For 17 crystals of two elements I computed the degree of spin polarisation near the Fermi level, maximum atomic spin moment and density of states near the Fermi level with RPBE in GPAW 26.7.0. The table gives the results. The geometries used here had been relaxed with PBE in advance.

```
crystal  structure  degree of spin polarisation (%)  max. spin moment of an atom (μB)  DOS within 0.2 eV of the Fermi level (states/eV per atom)
FeGe         P2_13                               74                             1.187                                                       0.86
FeB           Pnma                               70                             1.262                                                       0.78
Co3Pd        P-6m2                               70                             1.852                                                       1.01
Co5Cu        P-3m1                               69                             1.735                                                       1.03
Co3Cu        P-6m2                               68                             1.680                                                       1.02
Co2Cu         C2/m                               61                             1.655                                                       0.84
FeGe        P6/mmm                               45                             1.446                                                       0.75
CuRh     CsCl type                               36                             0.792                                                       1.27
CoRh       WC type                               26                             1.974                                                       1.09
FeGe          C2/m                               24                             1.841                                                       0.64
FeGe     NiAs type                               22                             1.737                                                       0.48
MnSb4         C2/m                               21                             2.832                                                       0.52
Mg7V         Fm-3m                               12                             2.426                                                       0.74
NiRu          P3m1                               11                             0.382                                                       1.52
CoRu2    CdI2 type                                6                             1.376                                                       1.47
MnSb     NiAs type                                3                             3.167                                                       0.58
V3Ga         Pm-3n                                3                             0.143                                                       1.84
```

Of all entries, V3Ga shows the highest density of states near the Fermi level, at 1.84 states/eV per atom, while the lowest density of states near the Fermi level belongs to FeGe (NiAs type), at 0.48 states/eV per atom. The maximum atomic spin moment and the density of states near the Fermi level tend to run against each other: a larger maximum atomic spin moment mostly comes with a lower density of states near the Fermi level.

This does not hold for CoRh and FeGe (P6/mmm). With 1.974 μB against 1.446 μB, CoRh has the larger maximum atomic spin moment, yet its density of states near the Fermi level is higher: 1.09 states/eV per atom against 0.75 states/eV per atom. Co5Cu and FeGe (NiAs type) are almost equal in maximum atomic spin moment, at 1.735 μB and 1.737 μB. Their densities of states near the Fermi level, 1.03 states/eV per atom and 0.48 states/eV per atom, are clearly apart.